For 14 point defects in crystals that contain sulfur, we calculated the maximum shift of a host atom and defect formation energy. The calculations used PET-MAD-S 1.6+D3(BJ) and were carried out in UPET.

| crystal | crystal structure | defect | max. shift of a host atom (Å) | defect formation energy (eV) |
|---|---|---|---|---|
| ZrHfSnS6 | P3m1 | Hf interstitial, cell of 37 atoms | 2.84 | -3.112 |
| Ga4SeS3 | P3m1 | Ga vacancy (site 1 of 4), cell of 31 atoms | 1.78 | 2.796 |
| SnSeS | P3m1 | S vacancy (site 4 of 4), cell of 35 atoms | 0.63 | 1.775 |
| PtSnSe2S2 | P2/m | Pt-on-Se antisite, cell of 24 atoms | 0.57 | 1.803 |
| InSb3S6 | R3m | S vacancy (site 2 of 6), cell of 29 atoms | 0.36 | 1.634 |
| SiSnSe2S2 | C2 | Si-on-Sn antisite, +3% biaxial strain in the (001) plane, cell of 30 atoms | 0.29 | -0.369 |
| GaS | R-3m | Cu interstitial, cell of 29 atoms | 0.24 | 1.218 |
| ZnCd2HgS4 | P3m1 | Zn vacancy, cell of 31 atoms | 0.23 | 4.062 |
| Mg2ZrTiS6 | R3 | Mg vacancy (site 2 of 2), cell of 39 atoms | 0.21 | 5.130 |
| W4SeS7 | Cm | S vacancy (site 3 of 7), cell of 23 atoms | 0.05 | 3.791 |
| MoSeS | P-6m2 | Mo vacancy (next to 6 Se), cell of 23 atoms | 0.05 | 5.000 |
| ZrHf3Se2S6 | Cm | Se-on-S antisite (site 4 of 6), cell of 24 atoms | 0.04 | 0.530 |
| WMo3Se4S4 | P3m1 | Se vacancy (site 3 of 4), cell of 35 atoms | 0.04 | 3.155 |
| Zr2HfS6 | P-3m1 | Hf-on-Zr antisite, cell of 36 atoms | 0.02 | -0.032 |

At the top of the maximum shift of a host atom scale sits the Hf interstitial in ZrHfSnS6, with 2.84 Å. At the bottom sits the Hf-on-Zr antisite in Zr2HfS6, with 0.02 Å. There is no clear link between the maximum shift of a host atom and the defect formation energy in these crystals. The mean maximum shift of a host atom comes to 1.08 Å for the 4 crystals that contain tin. It comes to 0.30 Å for all the others.

The defects carry no charge. Their energies refer to atoms exchanged with the pure elements.